The density and volume per atom of the 12 crystals of three elements in the following table are calculated values, obtained with SevenNet-l3i5+D3(BJ) as implemented in SevenNet. The mean atomic mass needs no calculation of the crystal and is obtained from the formula alone.

```
crystal	structure	density (g/cm³)	mean atomic mass (u)	volume per atom (Å³)
W3MoSe8	Pmm2	8.851	107	20.000
Gd2TeO2	I4/mmm	8.141	95	19.340
Zn3PbTe4	P3m1	5.952	114	31.868
GaInSe2	Cm	5.254	86	27.059
SnSeS	P2/m	5.183	77	24.534
GaCuBr4	C2/m	5.017	75	24.983
MgCdSe2	I-42d	4.479	74	27.314
Mg3PbO4	I4mm	4.429	43	16.128
Na3AsSe3	R3c	3.783	54	23.877
MgSiO3	R-3	3.763	20	8.860
Al2CO	R3m	2.960	20	11.496
SiGeO4	F-43m	2.397	27	19.021
```

The volume per atom ranges from 8.860 Å³ for MgSiO3 up to 31.868 Å³ for Zn3PbTe4. There is a general tendency for the volume per atom to be larger in crystals whose mean atomic mass is higher. The tendency does not hold for every pair. W3MoSe8 has the higher mean atomic mass (107 u against 74 u for MgCdSe2), yet its volume per atom of 20.000 Å³ is smaller than that of MgCdSe2, at 27.314 Å³. The comparison of Gd2TeO2 with GaCuBr4 yields an exception too, because the mean atomic mass of Gd2TeO2 is higher (95 u against 75 u) and yet its volume per atom is smaller, 19.340 Å³ as opposed to 24.983 Å³ for GaCuBr4. For the 5 crystals that contain oxygen, the mean volume per atom comes to 14.969 Å³, and for the others to 25.662 Å³.